Effective hole masses across a set of crystals that contain gallium

The table below gives the effective hole masses of 8 crystals that contain gallium, calculated with WC in GPAW. The structures used here had already been relaxed with another method, PBEsol. The mean atomic mass follows from the formula of each crystal and was not calculated.

```
crystal	mean atomic mass (u)	hole mass (mₑ)
GaInN2 (P3m1)	53	0.14
AlGaInP3 (Imm2)	51	0.23
AlGaInP3 (Cm)	51	0.24
AlGa3P4 (P-43m)	45	0.24
Al2GaIn2P5 (Cm)	51	0.25
AlGaBP3 (P3m1)	33	0.27
AlGa5N6 (Cm)	38	0.47
GaInP2N4O2 (P1)	33	1.77
```

A larger effective hole mass usually goes with a lower mean atomic mass in this table. This is a tendency, and it has exceptions. Al2GaIn2P5 and AlGa3P4 run against this: Al2GaIn2P5 has the larger effective hole mass (0.25 mₑ against 0.24 mₑ), yet its mean atomic mass is higher (51 u against 45 u). The 3 crystals that contain nitrogen have a mean effective hole mass of 0.79 mₑ. For the others the mean is 0.25 mₑ. Of all the crystals listed, GaInP2N4O2 has the largest effective hole mass (1.77 mₑ) and GaInN2 the smallest (0.14 mₑ).

Calculations of this kind do not show whether all of these crystals can be made. Some of them exist only on paper.